### Crystals that contain gallium: calculated band gap, mean nearest-neighbour distance and maximum zone-centre phonon frequency without LO shift

The band gap, mean nearest-neighbour distance and maximum zone-centre phonon frequency without LO shift of 6 crystals that contain gallium are tabulated below. I obtained them from calculations with r2SCAN, carried out in VASP 6.6.1. Mean atomic mass is fixed by the formula, so it is not a result of these calculations.

| crystal | structure | band gap (eV) | mean nearest-neighbour distance (Å) | max. phonon at Γ, no LO shift (cm⁻¹) | mean atomic mass (u) |
|---|---|---|---|---|---|
| ZrGa | WC type | 0.000 | 2.955 | 242 | 80.47 |
| GaIn3As2P2 | Pmm2 | 0.602 | 2.499 | 332 | 78.25 |
| YGa3 | Cu3Au type | 0.000 | 3.003 | 212 | 74.52 |
| GaSb3N4 | P3m1 | 0.559 | 2.071 | 674 | 61.38 |
| Ti3Ga | P6_3/mmc | 0.000 | 2.785 | 299 | 53.33 |
| GaInN2 | R-3m | 1.042 | 2.194 | 591 | 53.14 |

The data show a positive link between maximum zone-centre phonon frequency without LO shift and band gap, although some crystals may not follow it. One exception is GaSb3N4: its maximum zone-centre phonon frequency without LO shift is higher than that of GaIn3As2P2 (674 cm⁻¹ against 332 cm⁻¹), yet its band gap is smaller (0.559 eV against 0.602 eV).